Here we have 9 crystals of space group P3m1. Their mean nearest-neighbour distance, band gap and effective electron mass were computed with PBE, using VASP 6.6.1.

| crystal | mean nearest-neighbour distance (Å) | band gap (eV) | electron mass (mₑ) |
|---|---|---|---|
| Zn5PbSe6 | 2.52 | 0.7 | 0.82 |
| Pb4Te3Se | 3.12 | 1.0 | 0.28 |
| Al6AsP5 | 2.39 | 1.6 | 0.35 |
| Ba2SrTi3O9 | 2.06 | 2.4 | 1.31 |
| Mg3HgS4 | 2.48 | 1.3 | 0.20 |
| AlCuNCl | 2.04 | 2.0 | 0.39 |
| Mg5Zn3SeS7 | 2.42 | 2.0 | 0.24 |
| Al5InN6 | 1.92 | 1.4 | 0.35 |
| Ge8Sn4Te8SeS3 | 2.81 | 0.5 | 0.32 |

For most of these crystals, a larger band gap goes along with a smaller mean nearest-neighbour distance. Look at Mg5Zn3SeS7 and Al5InN6 to see that the rule is not strict: Mg5Zn3SeS7 has a larger band gap (2.0 eV against 1.4 eV), but a larger mean nearest-neighbour distance (2.42 Å against 1.92 Å).

Averaged over the 4 crystals that contain selenium, the band gap is 1.1 eV, compared with 1.7 eV for the rest. Looking at the band gap, Ba2SrTi3O9 sits at the top with 2.4 eV, while Ge8Sn4Te8SeS3 is at the bottom with 0.5 eV.